Values of maximum zone-centre phonon frequencies without LO shift for crystals that contain hafnium

Here 16 crystals that contain hafnium are listed with maximum zone-centre phonon frequencies without LO shift. These values were calculated in UPET with PET-OMat-S. No calculation enters the mean atomic mass. It is fixed by the composition.

```json
[
  {"crystal": "HfNb7C2N6", "structure": "Pmm2", "mean atomic mass (u)": 59, "max. phonon at Γ, no LO shift (cm⁻¹)": 643},
  {"crystal": "CaHfPt10", "structure": "P6/mmm", "mean atomic mass (u)": 181, "max. phonon at Γ, no LO shift (cm⁻¹)": 257},
  {"crystal": "HfSiC2", "structure": "R3m", "mean atomic mass (u)": 58, "max. phonon at Γ, no LO shift (cm⁻¹)": 763},
  {"crystal": "HfTaSi", "structure": "P3_212", "mean atomic mass (u)": 129, "max. phonon at Γ, no LO shift (cm⁻¹)": 292},
  {"crystal": "LuHfNbAl", "structure": "Pmm2", "mean atomic mass (u)": 118, "max. phonon at Γ, no LO shift (cm⁻¹)": 250},
  {"crystal": "ZrHfGe2", "structure": "Immm", "mean atomic mass (u)": 104, "max. phonon at Γ, no LO shift (cm⁻¹)": 240},
  {"crystal": "HfV", "structure": "WC type", "mean atomic mass (u)": 115, "max. phonon at Γ, no LO shift (cm⁻¹)": 227},
  {"crystal": "HfC", "structure": "rock salt", "mean atomic mass (u)": 95, "max. phonon at Γ, no LO shift (cm⁻¹)": 368},
  {"crystal": "HfVMo2O8", "structure": "C222", "mean atomic mass (u)": 46, "max. phonon at Γ, no LO shift (cm⁻¹)": 751},
  {"crystal": "Hf6AlBSb", "structure": "P-6", "mean atomic mass (u)": 137, "max. phonon at Γ, no LO shift (cm⁻¹)": 499},
  {"crystal": "ZrHfCr4N6", "structure": "P3m1", "mean atomic mass (u)": 47, "max. phonon at Γ, no LO shift (cm⁻¹)": 569},
  {"crystal": "ZrHfV2O8", "structure": "C222", "mean atomic mass (u)": 42, "max. phonon at Γ, no LO shift (cm⁻¹)": 807},
  {"crystal": "Hf2NbVO8", "structure": "Cmm2", "mean atomic mass (u)": 52, "max. phonon at Γ, no LO shift (cm⁻¹)": 775},
  {"crystal": "ZrHfSi3Ge", "structure": "Cm", "mean atomic mass (u)": 71, "max. phonon at Γ, no LO shift (cm⁻¹)": 401},
  {"crystal": "ZrHfTaN3", "structure": "P3m1", "mean atomic mass (u)": 82, "max. phonon at Γ, no LO shift (cm⁻¹)": 531},
  {"crystal": "Hf2NiCu", "structure": "Amm2", "mean atomic mass (u)": 120, "max. phonon at Γ, no LO shift (cm⁻¹)": 213}
]
```

The maximum zone-centre phonon frequency without LO shift is highest for ZrHfV2O8 (807 cm⁻¹). It is lowest for Hf2NiCu (213 cm⁻¹). The table shows a tendency. As the maximum zone-centre phonon frequency without LO shift grows, the mean atomic mass mostly falls. Compare Hf6AlBSb with ZrHfGe2. The maximum zone-centre phonon frequency without LO shift of Hf6AlBSb is higher: 499 cm⁻¹ against 240 cm⁻¹. The mean atomic mass of Hf6AlBSb is higher: 137 u against 104 u. The mean maximum zone-centre phonon frequency without LO shift is 778 cm⁻¹ for crystals that contain oxygen. There are 3 of them. The remaining crystals average 404 cm⁻¹.